**A table of outward shift of the neighbours and maximum atomic spin moment for point defects in crystals that contain gallium**

For 13 point defects in crystals that contain gallium we list here the outward shift of the neighbours and maximum atomic spin moment, which were obtained from calculations with PBEsol, carried out in the unnamed code.

| crystal | crystal structure | defect | mean outward shift of neighbours (Å) | max. spin moment of an atom (μB) |
|---|---|---|---|---|
| Ga5Fe3Co8 | R-3m | Ga-on-Fe antisite (site 1 of 2), cell of 48 atoms | 0.014 | 2.76 |
| GaFe3Ge2 | P6/mmm | Fe vacancy, cell of 35 atoms | -0.040 | 1.62 |
| Ga2O3 | C2/m | Ga vacancy (4-fold site), cell of 29 atoms | 0.055 | 0.61 |
| Al2GaInN4 | Cm | Ga vacancy (site 1 of 2), cell of 31 atoms | 0.184 | 0.53 |
| GaInN2 | P3m1 | In vacancy (site 1 of 3), cell of 35 atoms | 0.083 | 0.51 |
| GaAlN2 | Cm | Ga vacancy, −1% biaxial strain in the (11-20) plane, cell of 31 atoms | 0.123 | 0.44 |
| ScGa2InO6 | R3 | Sc vacancy, cell of 39 atoms | 0.147 | 0.39 |
| AlGaO3 | R-3 | Ga vacancy, cell of 39 atoms | 0.134 | 0.38 |
| GaIn3O6 | R3 | In vacancy (site 1 of 3), cell of 39 atoms | 0.150 | 0.36 |
| Al2GaInO6 | R3 | Al vacancy (site 2 of 2), cell of 39 atoms | 0.213 | 0.33 |
| GaInCu2O4 | C2/m | Cu vacancy, cell of 31 atoms | 0.023 | 0.13 |
| InGaZnO4 | Imma | Zn-on-In antisite, cell of 28 atoms | -0.073 | 0.12 |
| Ga2InP3 | I-4m2 | In vacancy, cell of 29 atoms | -0.358 | 0.09 |

The largest maximum atomic spin moment in the table belongs to the Ga-on-Fe antisite in Ga5Fe3Co8 and the smallest to the In vacancy in Ga2InP3, the two values being 2.76 μB and 0.09 μB. As far as this set of crystals is concerned, the maximum atomic spin moment gives no clear indication of the outward shift of the neighbours. Averaged over the 8 crystals that contain indium, the maximum atomic spin moment comes to 0.31 μB, compared with 1.16 μB for the remainder.